For each of 10 crystals that contain tin, the table shows the Debye temperature, band gap, elastic constant C11 and elastic constant C44. These figures were computed with PBEsol, using VASP.

```
crystal           structure  elastic Debye temperature (K)  band gap (eV)  C11 (GPa)  C44 (GPa)
Mg2TiSnO6                R3                          614.2          3.130     298.46         73
LuHgSn         half-Heusler                           51.8          0.000      68.91          2
Sc3GeSn               Pm-3m                          342.6          0.000     189.18         21
MgAgSn         half-Heusler                          235.4          0.000      89.26         30
SiGe4Sn                P3m1                          323.3          0.000     119.82         37
Ge2SnN4                 R3m                          633.7          0.999     399.89        114
CdSnP2                I-42d                          283.4          0.360      91.34         41
GeSnO3     cubic perovskite                          500.8          1.722     316.50         60
GeSn              rock salt                          202.9          0.000     146.86          8
SiSn                  P-6m2                          314.1          0.170     118.23         27
```

Where the elastic constant C44 is higher, the band gap is mostly larger too. Not every crystal fits. SiGe4Sn has the higher elastic constant C44 (37 GPa, against 27 GPa for SiSn) but the smaller band gap (0.000 eV, against 0.170 eV).

Band gaps calculated with PBEsol are usually smaller than measured ones.